Calculations were carried out with MACE at the MACE-MPA-0+D3(BJ) level for 13 crystals of space group Cm. The formation energy, mean nearest-neighbour distance and density obtained are listed below. Unlike the other quantities, the mean atomic mass follows from the composition alone and was not obtained from the calculations.

| crystal | formation energy (eV/atom) | mean atomic mass (u) | mean nearest-neighbour distance (Å) | density (g/cm³) |
|---|---|---|---|---|
| Hf2SiGeO8 | -2.819 | 48.81 | 1.763 | 3.131 |
| Mg4TeSe3 | -1.131 | 57.72 | 2.589 | 3.464 |
| GaAlN2 | -1.091 | 31.18 | 1.907 | 4.735 |
| In3Sb3SeS8 | -0.511 | 69.68 | 2.621 | 5.025 |
| GaAlP2 | -0.487 | 39.66 | 2.357 | 3.242 |
| Sb4TeSe4O | -0.389 | 94.65 | 2.644 | 6.046 |
| GaAlAs2 | -0.371 | 61.64 | 2.456 | 4.463 |
| Al3Ga2InAs6 | -0.339 | 65.40 | 2.467 | 4.589 |
| Al3GaSbAs3 | -0.315 | 62.15 | 2.471 | 4.301 |
| GeSnBi4Te8 | -0.233 | 146.29 | 3.030 | 7.451 |
| In6AsP5 | -0.180 | 76.56 | 2.566 | 4.826 |
| In6SbAs4P | -0.161 | 95.11 | 2.618 | 5.438 |
| GaAlSb2 | -0.103 | 85.06 | 2.650 | 4.912 |

A higher formation energy is, in most cases, accompanied by a higher mean atomic mass. GaAlAs2 goes against this: its formation energy is higher than that of In3Sb3SeS8 (-0.371 eV/atom against -0.511 eV/atom), yet its mean atomic mass is lower (61.64 u against 69.68 u). An exception is likewise recorded for Al3GaSbAs3 relative to Sb4TeSe4O. The higher formation energy belongs to Al3GaSbAs3, at -0.315 eV/atom against -0.389 eV/atom, yet a mean atomic mass of 62.15 u is obtained for Al3GaSbAs3, which is lower than the 94.65 u of Sb4TeSe4O. The formation energy ranges from -2.819 eV/atom for Hf2SiGeO8 to -0.103 eV/atom for GaAlSb2.